Worked example: the change in volume per atom and distance to the site's neighbours of point defects in crystals that contain gold

The following table gives calculated values for the change in volume per atom and distance to the site's neighbours of 9 point defects in crystals that contain gold. The calculations were carried out in the unnamed code with PBEsol.

| crystal | crystal structure | defect | change in volume (%) | mean distance to neighbours (Å) |
|---|---|---|---|---|
| Sr2AlGa3Au4 | C222 | In-doped, cell of 30 atoms | 1.5 | 2.7609 |
| Cu5Au3Sn8 | P2/m | Pb-doped, cell of 32 atoms | 0.6 | 2.8502 |
| Au6GeSn | Pmm2 | Sb-doped, cell of 32 atoms | 0.3 | 2.9664 |
| Ca3Au3Sb2P | P-6 | 8.33% S | −0.4 | 2.9147 |
| CaAl8Au4Si | P4mm | Pt-doped, cell of 28 atoms | −0.5 | 2.4845 |
| In3Au2Sn | R3m | Cd-doped, cell of 24 atoms | −0.7 | 2.8516 |
| AgAuHg2 | Pmm2 | 12.5% Pd, −1.5% biaxial strain in the (001) plane | −0.8 | 2.9387 |
| Au5Sn | R32 | 12.5% Pt | −0.8 | 2.8818 |
| In2AuSb3 | Imm2 | Ge-doped, cell of 30 atoms | −1.0 | 2.6743 |

If we compare change in volume per atom and distance to the site's neighbours, no consistent pattern emerges in this set. Of the crystals in the table, In-doped Sr2AlGa3Au4 has the largest change in volume per atom, 1.5 %, and Ge-doped In2AuSb3 has the smallest, −1.0 %.